## Crystals of space group Pmm2 that contain silver compared by density, lattice parameter c, volume per atom and density of states near the Fermi level

The table lists density, lattice parameter c, volume per atom and density of states near the Fermi level for 6 crystals of space group Pmm2 that contain silver, all calculated with PBE in Quantum ESPRESSO 7.5.

```json
[
  {"crystal": "In3Ag3Sb2", "density (g/cm³)": 7.134, "c (Å)": 5.170, "volume per atom (Å³)": 26.523, "DOS within 0.2 eV of the Fermi level (states/eV per atom)": 0.41},
  {"crystal": "In2Ag4SnSb", "density (g/cm³)": 8.353, "c (Å)": 6.495, "volume per atom (Å³)": 22.404, "DOS within 0.2 eV of the Fermi level (states/eV per atom)": 0.38},
  {"crystal": "ZnFeNiAg", "density (g/cm³)": 8.718, "c (Å)": 4.489, "volume per atom (Å³)": 13.703, "DOS within 0.2 eV of the Fermi level (states/eV per atom)": 0.82},
  {"crystal": "Ag3Sb", "density (g/cm³)": 9.192, "c (Å)": 5.234, "volume per atom (Å³)": 20.114, "DOS within 0.2 eV of the Fermi level (states/eV per atom)": 0.30},
  {"crystal": "InCuAg2", "density (g/cm³)": 9.277, "c (Å)": 4.794, "volume per atom (Å³)": 17.636, "DOS within 0.2 eV of the Fermi level (states/eV per atom)": 0.34},
  {"crystal": "AgIrW2", "density (g/cm³)": 17.688, "c (Å)": 4.967, "volume per atom (Å³)": 15.673, "DOS within 0.2 eV of the Fermi level (states/eV per atom)": 0.67}
]
```

The lattice parameter c is largest for In2Ag4SnSb (6.495 Å) and smallest for ZnFeNiAg (4.489 Å). As a rule, a larger volume per atom goes with a larger lattice parameter c in this table. In3Ag3Sb2 runs against this: its volume per atom is larger than that of In2Ag4SnSb (26.523 Å³ against 22.404 Å³), yet its lattice parameter c, 5.170 Å, is smaller than the 6.495 Å of In2Ag4SnSb.